# Films with (110) faces and their calculated surface energy relative to the bulk and H2 and band gap

Using Quantum ESPRESSO 7.5 at the PBE level, the surface energy relative to the bulk and H2 and band gap were computed for 8 films with (110) faces, and the table below reports them.

```
crystal       crystal structure              film  surface energy against bulk and H2 (J/m²)  band gap (eV)
Si(110)                    Ia-3  11.8 Å, H-capped                                       0.10          0.159
GeSn(110)           zinc blende   6.6 Å, H-capped                                       0.39          0.845
Sn(110)                 diamond  14.1 Å, H-capped                                       0.48          0.000
Ge(110)                    Ia-3  10.0 Å, H-capped                                       0.37          0.000
SiGe(110)           zinc blende  17.8 Å, H-capped                                       0.20          0.885
SiC(110)            zinc blende   7.7 Å, H-capped                                      −0.11          2.090
SnC(110)            zinc blende   3.6 Å, H-capped                                      −0.26          2.918
SiGeSn2(110)               C2/m  12.2 Å, H-capped                                       0.42          0.767
```

Across the table, crystals with a larger band gap mostly have a lower surface energy relative to the bulk and H2, although the link is not strict. One exception is GeSn(110) compared with Si(110). Although the band gap of GeSn(110) is larger, at 0.845 eV against 0.159 eV, its surface energy relative to the bulk and H2 of 0.39 J/m² is higher than the 0.10 J/m² of Si(110). If the crystals that contain germanium are taken separately, their 4 values of surface energy relative to the bulk and H2 average 0.34 J/m², whereas the others average 0.05 J/m².